**A table of Poisson's ratio and band gap for crystals that contain hafnium**

The table below lists the Poisson's ratio and band gap of 6 crystals that contain hafnium, all calculated with PBE+D3(BJ) in VASP.

| crystal | Poisson's ratio | band gap (eV) |
|---|---|---|
| ZrHf2Se6 (P-31m) | 0.205 | 0.17 |
| Zr2HfSe5S (Cm) | 0.206 | 0.21 |
| HfPtSe3S (P3m1) | 0.221 | 0.00 |
| HfSnSe4 (P-3m1) | 0.239 | 0.28 |
| HfO2 (CdI2 type) | 0.251 | 4.55 |
| HfS2 (Pa-3) | 0.340 | 0.46 |

- Of all entries, HfO2 has the largest band gap at 4.55 eV, and HfPtSe3S has the smallest band gap at 0.00 eV.
- A larger band gap mostly comes with a higher Poisson's ratio in this table, though not in every case.
- Exceptions exist. For ZrHf2Se6, the band gap is 0.17 eV and the Poisson's ratio 0.205, for HfPtSe3S they are 0.00 eV and 0.221, so the band gap of ZrHf2Se6 is larger while its Poisson's ratio is lower.